## Volume per atom and Fermi velocity for a set of crystals of two elements: calculated values

For 9 crystals of two elements, the volume per atom and Fermi velocity were calculated with PBE using VASP 6.6.1. The results are collected in the following table.

```
crystal,structure,volume per atom (Å³),mean Fermi velocity (×10⁵ m/s)
NiPt,I4_1/amd,13.432,2.56
AgW,CsCl type,16.643,3.72
In2Ag,P6/mmm,24.226,11.24
PdSi,zinc blende,20.234,9.56
MnCo3,C2/m,10.939,1.92
Zn2Au,antifluorite,19.037,10.95
TiRh,CsCl type,15.029,3.38
RhRu,P-3m1,13.922,4.33
ZnPb3,I4/mmm,28.717,9.30
```

Crystals with a higher Fermi velocity tend to have a larger volume per atom as well, although the relation is not strict. Not every pair follows the trend, however. Zn2Au has a higher Fermi velocity than ZnPb3, with 10.95 ×10⁵ m/s compared with 9.30 ×10⁵ m/s, but its volume per atom of 19.037 Å³ is smaller than the 28.717 Å³ of ZnPb3. The largest volume per atom in the table belongs to ZnPb3 (28.717 Å³), the smallest to MnCo3 (10.939 Å³).